The table lists the bulk modulus, formation energy and shear modulus of 11 crystals that contain arsenic. All values were calculated with PET-OMat-S in UPET 0.3.1.

```
crystal             bulk modulus (GPa)  formation energy (eV/atom)  shear modulus (GPa)
Ga3InSb2As2 (Amm2)               47.54                      -0.181                28.00
Ga4BiSbAsP (Cm)                  48.96                      -0.139                28.42
Al2GaInSb2As2 (Pm)               50.29                      -0.218                28.95
Ga3In2SbAs4 (Cm)                 50.91                      -0.243                29.46
AlTlAsP (Cc)                     56.61                      -0.186                30.83
In5AsP3N (Cc)                    61.20                      -0.110                31.06
Al2Ga3In3As8 (Pm)                56.08                      -0.314                32.14
AlGa3SbAsP2 (Amm2)               62.53                      -0.339                38.80
Al4AsP2N (R3m)                   85.92                      -0.527                38.82
LiZnFe2As2 (Pmma)                95.16                      -0.276                46.14
Sc5As4Se (I4/m)                  83.09                      -1.454                52.43
```

The shear modulus is highest for Sc5As4Se, at 52.43 GPa. It is lowest for Ga3InSb2As2, at 28.00 GPa. The bulk modulus tends to follow the shear modulus. When the shear modulus is higher, the bulk modulus is mostly higher. An exception is Al2Ga3In3As8. Its shear modulus of 32.14 GPa is higher than the 30.83 GPa of AlTlAsP. Its bulk modulus of 56.08 GPa is lower than the 56.61 GPa of AlTlAsP. AlGa3SbAsP2 and Al4AsP2N have nearly the same shear modulus, 38.80 GPa and 38.82 GPa. Their bulk modulus differs clearly: 62.53 GPa against 85.92 GPa. The 5 crystals that contain indium have a mean shear modulus of 29.92 GPa. The others have a mean of 39.24 GPa.